**Calculated ionisation energy, surface energy, minimum direct gap and mean nearest-neighbour distance for films with (11-20) faces**

Each row is one of 6 films with (11-20) faces, with its calculated ionisation energy, surface energy, minimum direct gap and mean nearest-neighbour distance. The method was PBEsol, and the program was the unnamed code.

| crystal | crystal structure | film | ionisation energy (eV) | surface energy (J/m²) | minimum direct gap (eV) | mean nearest-neighbour distance (Å) |
|---|---|---|---|---|---|---|
| KClO3(11-20) | R3m | 17.1 Å | 6.4 | 0.1 | 5.115 | 1.7587 |
| ZnCdO2(11-20) | P3m1 | 10.1 Å | 5.8 | 0.7 | 0.660 | 1.9797 |
| Ga2In3As2P3(11-20) | R3m | 6.1 Å | 5.1 | 0.7 | 0.621 | 2.4688 |
| CdHg4Te4Se(11-20) | R3m | 4.6 Å | 5.1 | 0.2 | 1.355 | 2.6944 |
| Al2SbP(11-20) | P3m1 | 14.3 Å | 4.8 | 0.5 | 0.933 | 2.4267 |
| SnPb4Se5(11-20) | R-3m | 8.6 Å | 4.5 | 0.4 | 0.833 | 2.8269 |

The minimum direct gap ranges from 0.621 eV for Ga2In3As2P3(11-20) to 5.115 eV for KClO3(11-20). Sort the rows by surface energy, and the minimum direct gap mostly falls. Exceptions exist. Take Al2SbP(11-20): its surface energy, 0.5 J/m², is higher than that of SnPb4Se5(11-20), 0.4 J/m². Yet its minimum direct gap, 0.933 eV, is larger than that of SnPb4Se5(11-20), 0.833 eV.